Point defects in crystals that contain nitrogen: defect formation energy, maximum shift of a host atom and outward shift of the neighbours

Below you will find 10 point defects in crystals that contain nitrogen. Their defect formation energy, maximum shift of a host atom and outward shift of the neighbours were computed with SevenNet-l3i5 in SevenNet.

```
crystal     crystal structure                                               defect  defect formation energy (eV)  max. shift of a host atom (Å)  mean outward shift of neighbours (Å)
Si3N4                    P31c           Si vacancy (site 2 of 2), cell of 27 atoms                           7.9                          0.917                                  0.37
AlGaPN                   P3m1                   Ga-on-N antisite, cell of 36 atoms                           1.9                          0.390                                  0.28
Al2Ga2PN3                Pmm2           Al vacancy (next to 2 N), cell of 31 atoms                           2.5                          0.343                                  0.22
NbMoN2                  P-6m2                         Nb vacancy, cell of 35 atoms                           0.1                          0.212                                  0.05
Al3Ga2InN6               P3m1    In-on-Ga antisite (site 2 of 2), cell of 36 atoms                           1.5                          0.155                                  0.15
CaCN2                    R-3m                    C-on-N antisite, cell of 32 atoms                           3.4                          0.153                                  0.13
NbN                   WC type                         Nb vacancy, cell of 35 atoms                           3.9                          0.134                                  0.09
TaNbN2                     Pm           Nb vacancy (site 2 of 3), cell of 23 atoms                           3.4                          0.103                                  0.09
SiGe5N8                   I-4    Si-on-Ge antisite (site 2 of 2), cell of 28 atoms                          -2.4                          0.092                                 -0.09
CrWMo2N4                P-3m1  N vacancy (next to 3 Cr and 3 Mo), cell of 31 atoms                           1.8                          0.091                                 -0.04
```

The maximum shift of a host atom ranges from 0.091 Å for the N vacancy in CrWMo2N4 up to 0.917 Å for the Si vacancy in Si3N4. If you compare pairs of crystals, the one with the larger maximum shift of a host atom mostly also has the larger outward shift of the neighbours. The tendency does not hold for the Nb vacancy in NbMoN2 and the C-on-N antisite in CaCN2. The maximum shift of a host atom of the Nb vacancy in NbMoN2 is 0.212 Å and that of the C-on-N antisite in CaCN2 is 0.153 Å, but the outward shift of the neighbours of the Nb vacancy in NbMoN2 (0.05 Å) is smaller than that of the C-on-N antisite in CaCN2 (0.13 Å). We consider neutral defects only, with energies for atoms exchanged with the pure elements.